The following table holds the lattice parameter a and density of states near the Fermi level of 6 crystals of space group P4/mmm that contain oxygen. All values come from calculations with r2SCAN+D3(BJ)-ATM in the unnamed code.

| crystal | a (Å) | DOS within 0.2 eV of the Fermi level (states/eV per atom) |
|---|---|---|
| Ba2NbBiO6 | 4.28 | 0.12 |
| Sr2HfNbO6 | 4.07 | 0.23 |
| SrCuO2 | 3.90 | 0.17 |
| SrAgO2 | 4.19 | 0.15 |
| BaCaNb2O6 | 4.04 | 0.24 |
| SrLiO2 | 3.90 | 0.84 |

- Among the crystals, SrLiO2 reaches the highest density of states near the Fermi level with 0.84 states/eV per atom, while Ba2NbBiO6 shows the lowest density of states near the Fermi level with 0.12 states/eV per atom.
- Sorting by lattice parameter a, we find that the density of states near the Fermi level mostly falls as the lattice parameter a rises.
- A comparison of BaCaNb2O6 and SrCuO2 runs against this tendency. BaCaNb2O6 has the larger lattice parameter a of the two (4.04 Å against 3.90 Å), while its density of states near the Fermi level (0.24 states/eV per atom) is higher than that of SrCuO2 (0.17 states/eV per atom).